Lattice parameter a, minimum direct gap and density across crystals of space group R-3m that contain chlorine

Below are 7 crystals of space group R-3m that contain chlorine with their lattice parameter a, minimum direct gap and density, calculated with optB88-vdW using CP2K. No calculation was needed for the mean atomic mass. It is fixed by each formula.

| crystal | a (Å) | minimum direct gap (eV) | mean atomic mass (u) | density (g/cm³) |
|---|---|---|---|---|
| Ba2PCl | 4.66 | 1.41 | 85.3 | 3.96 |
| Sr2PCl | 4.42 | 1.47 | 60.4 | 3.34 |
| HfNCl | 3.57 | 2.60 | 76.0 | 7.46 |
| Li4NCl | 3.63 | 2.02 | 12.9 | 1.71 |
| ZrNCl | 3.62 | 2.15 | 46.9 | 4.49 |
| Ca2PCl | 4.17 | 1.73 | 36.6 | 2.39 |
| CdCl2 | 3.89 | 3.36 | 61.1 | 4.02 |

The lattice parameter a mostly goes down as the minimum direct gap goes up. The tendency does not hold for CdCl2 and ZrNCl. With 3.36 eV, CdCl2 has a larger minimum direct gap than ZrNCl (2.15 eV), while its lattice parameter a, 3.89 Å, is larger than that of ZrNCl (3.62 Å). The lattice parameter a is largest for Ba2PCl (4.66 Å) and smallest for HfNCl (3.57 Å). The mean lattice parameter a is 4.42 Å among the 3 crystals that contain phosphorus and 3.68 Å among the others.